### Computed minimum direct gaps for crystals that contain oxygen

Using LDA in CP2K, minimum direct gaps were calculated for 9 crystals that contain oxygen, and the table gives the results. The crystal structures were relaxed beforehand with another method, r2SCAN. Unlike the other columns, the mean atomic mass comes from the formula, not from the calculations.

```
crystal         structure  mean atomic mass (u)  minimum direct gap (eV)
Zn2Cd3Sn3O8            C2                 59.51                     1.08
Mg3Sc2Al3InO12         Cm                 26.22                     3.62
Ca2SnO4              Pbam                 37.55                     2.73
MgCdO2             P4/nmm                 42.18                     1.43
ZrTiO4               P2_1                 33.85                     2.63
MgGaInO4              R3m                 38.98                     2.16
LaSO                 Cmce                 62.32                     1.88
Ag2O3                Fdd2                 52.75                     0.57
ZrTi3O8              P2/m                 30.23                     1.88
```

On the whole, the crystals with a higher mean atomic mass are those with a smaller minimum direct gap, with some exceptions. Against the trend, the minimum direct gap of Ca2SnO4 (2.73 eV) is larger than that of ZrTi3O8 (1.88 eV), even though the mean atomic mass of Ca2SnO4 is higher, 37.55 u against 30.23 u. Likewise, LaSO has a higher mean atomic mass than Ag2O3 (62.32 u vs. 52.75 u), and still the minimum direct gap of LaSO, 1.88 eV, is larger than that of Ag2O3, 0.57 eV. The minimum direct gap is largest for Mg3Sc2Al3InO12 (3.62 eV) and smallest for Ag2O3 (0.57 eV).